Table of calculated volume per atom, density and formation energy: crystals that contain scandium

For 15 crystals that contain scandium, the volume per atom, density and formation energy were calculated with SevenNet-l3i5, using SevenNet. The results are given in the table below. No calculation was needed for the mean atomic mass, since it follows from the formula.

<table>
<tr><th>crystal</th><th>volume per atom (Å³)</th><th>density (g/cm³)</th><th>mean atomic mass (u)</th><th>formation energy (eV/atom)</th></tr>
<tr><td>ScPb2SbO6 (Fm-3m)</td><td>13.7</td><td>8.20</td><td>68</td><td>-1.856</td></tr>
<tr><td>Gd4LuSc3O12 (P-1)</td><td>13.1</td><td>7.18</td><td>57</td><td>-3.515</td></tr>
<tr><td>LaScTa2O8 (Cm)</td><td>13.9</td><td>6.70</td><td>56</td><td>-3.146</td></tr>
<tr><td>ScAuF4 (R-3m)</td><td>13.9</td><td>6.35</td><td>53</td><td>-2.649</td></tr>
<tr><td>ScAg (CsCl type)</td><td>20.4</td><td>6.22</td><td>76</td><td>-0.286</td></tr>
<tr><td>La2LuScO6 (R3)</td><td>16.3</td><td>6.03</td><td>59</td><td>-3.438</td></tr>
<tr><td>Sc2AlIn2N5 (Imm2)</td><td>11.7</td><td>5.93</td><td>42</td><td>-0.821</td></tr>
<tr><td>ScVZn2 (P4/mmm)</td><td>16.1</td><td>5.83</td><td>57</td><td>-0.167</td></tr>
<tr><td>SrCaScReO6 (R-3m)</td><td>13.1</td><td>5.78</td><td>45</td><td>-2.605</td></tr>
<tr><td>Y3Sc2InN6 (Cm)</td><td>13.5</td><td>5.68</td><td>46</td><td>-1.429</td></tr>
<tr><td>ScTiGa2O6 (R3)</td><td>10.8</td><td>5.06</td><td>33</td><td>-2.450</td></tr>
<tr><td>ScZr2CuO6 (I-42m)</td><td>12.8</td><td>5.02</td><td>39</td><td>-2.602</td></tr>
<tr><td>Sc6CoTe2 (P-62m)</td><td>21.7</td><td>4.96</td><td>65</td><td>-0.682</td></tr>
<tr><td>Sc2NiGeN4 (P-6m2)</td><td>12.0</td><td>4.78</td><td>35</td><td>-0.589</td></tr>
<tr><td>ScAlN2 (Pmm2)</td><td>10.1</td><td>4.11</td><td>25</td><td>-1.488</td></tr>
</table>

The volume per atom and the mean atomic mass mostly move in the same direction. A crystal with a larger volume per atom usually also has a higher mean atomic mass. Comparing ScVZn2 with ScPb2SbO6 shows an exception. The volume per atom of ScVZn2 is larger (16.1 Å³ against 13.7 Å³), while its mean atomic mass is lower (57 u against 68 u). The 4 crystals that contain nitrogen have a mean volume per atom of 11.8 Å³. For the others, the mean is 15.1 Å³.